Calculated formation energy, mean nearest-neighbour distance and density for crystals that contain aluminium

This table gathers calculated formation energy, mean nearest-neighbour distance and density for 10 crystals that contain aluminium. The calculations were done in VASP with PBEsol. Note for the mean atomic mass: it comes from the formula alone, not from the calculations.

| crystal | formation energy (eV/atom) | mean nearest-neighbour distance (Å) | density (g/cm³) | mean atomic mass (u) |
|---|---|---|---|---|
| Ti3Al2Cu (P2/m) | -0.2970 | 2.7177 | 4.80 | 44 |
| AlInAs2 (Cm) | -0.2971 | 2.4975 | 4.77 | 73 |
| ZrAl (Cmcm) | -0.4716 | 2.7546 | 5.11 | 59 |
| La2ScAlO6 (P2_1/c) | -3.5333 | 2.0282 | 6.20 | 45 |
| TiAl2Co3 (P-3m1) | -0.6260 | 2.4696 | 6.59 | 46 |
| YAl2Ga3N6 (P-4m2) | -0.9775 | 1.9577 | 5.03 | 36 |
| AlIn5Cu3 (P3m1) | -0.0269 | 2.6353 | 7.44 | 88 |
| AlIn5N6 (P3m1) | -0.2152 | 2.0849 | 6.47 | 57 |
| Ti3AlO6 (R3) | -2.9917 | 1.9371 | 4.50 | 27 |
| AlB3Sb3As (R3m) | 0.3727 | 2.2494 | 5.35 | 62 |

The highest formation energy belongs to AlB3Sb3As (0.3727 eV/atom). The lowest formation energy belongs to La2ScAlO6 (-3.5333 eV/atom). On the whole, the formation energy goes up with the mean atomic mass: where the mean atomic mass is higher, the formation energy tends to be higher too. Not every pair fits. AlInAs2 has a mean atomic mass of 73 u and AlIn5N6 one of 57 u, so the mean atomic mass of AlInAs2 is higher, but the formation energy of AlInAs2 is lower: -0.2971 eV/atom, compared with -0.2152 eV/atom for AlIn5N6.